# Table of change in volume per atom and distance to the site's neighbours for point defects in crystals that contain selenium

Using Quantum ESPRESSO 7.5 and LDA, we calculated the change in volume per atom and distance to the site's neighbours for 9 point defects in crystals that contain selenium, and the table shows the results.

| crystal | crystal structure | defect | change in volume (%) | mean distance to neighbours (Å) |
|---|---|---|---|---|
| PtSn2Se5S | Cm | 20% As | -5.487 | 2.6348 |
| WSeO | P-6m2 | 25% Nb | -0.080 | 2.0939 |
| Ti2SeS | Pmm2 | Br-doped, +1.2% biaxial strain in the (010) plane, cell of 32 atoms | 0.682 | 2.5488 |
| BeCdSeS | R3m | Sb-doped, cell of 28 atoms | 2.358 | 2.3130 |
| Zr2SeS3 | P3m1 | 16.7% As | -0.507 | 2.7163 |
| Se | P3_221 | 11.1% P | -3.851 | 2.2998 |
| Mo2TeSe2S | P3m1 | 12.5% Sb | 3.353 | 2.8103 |
| CrSe2 | P6_3/mmc | 25% I, +1% biaxial strain in the (0001) plane | 3.664 | 2.6399 |
| Ga4Te3Se | P3m1 | 25% Cd | -0.185 | 2.7114 |

There is no clear trend linking distance to the site's neighbours and change in volume per atom among these crystals. No crystal in the table exceeds the change in volume per atom of CrSe2 with 25% I, at 3.664 %, and none falls below that of PtSn2Se5S with 20% As, at -5.487 %. A similar distance to the site's neighbours does not guarantee a similar change in volume per atom. PtSn2Se5S with 20% As and CrSe2 with 25% I are close in distance to the site's neighbours (2.6348 Å and 2.6399 Å) yet differ clearly in change in volume per atom (-5.487 % and 3.664 %).